We calculated the band gaps of 17 crystals that contain zinc with HSE06. The runs were done in VASP 6.6.1. The table shows the results. The calculations do not give the mean atomic mass. The formula does.

| crystal | band gap (eV) | mean atomic mass (u) |
|---|---|---|
| ZnGeO3 (Pnma) | 4.01 | 37 |
| MgZnS2 (Pmc2_1) | 3.86 | 38 |
| SrZnO2 (Pnma) | 3.84 | 46 |
| BaSrZn2O4 (Amm2) | 3.80 | 52 |
| MgZnS2 (P-4m2) | 3.79 | 38 |
| ZnAlNO (Pca2_1) | 3.65 | 31 |
| Zn2GaNO2 (Cmc2_1) | 2.61 | 41 |
| MgZn3Se4 (Pm) | 2.59 | 67 |
| ZnBeTeSe (I-4m2) | 2.49 | 70 |
| ZnAl4As4Se (R3m) | 2.18 | 55 |
| ZnGaAsS (R3m) | 1.87 | 61 |
| ZnCu2GeS4 (I-42m) | 1.79 | 49 |
| ZnCdPbSe3 (P3m1) | 1.72 | 104 |
| HgZnTe2 (I-42d) | 0.95 | 130 |
| ZnGeSe3 (R-3) | 0.73 | 75 |
| Zn2GePbAs4 (C2) | 0.42 | 89 |
| Zn3CuS4 (P-43m) | 0.00 | 48 |

The band gap and the mean atomic mass tend to move in opposite directions. A larger band gap mostly goes with a lower mean atomic mass. One exception is ZnBeTeSe. It has a larger band gap than Zn3CuS4 (2.49 eV against 0.00 eV), but a higher mean atomic mass (70 u against 48 u). The largest value of the band gap is 4.01 eV, for ZnGeO3. The smallest is 0.00 eV, for Zn3CuS4.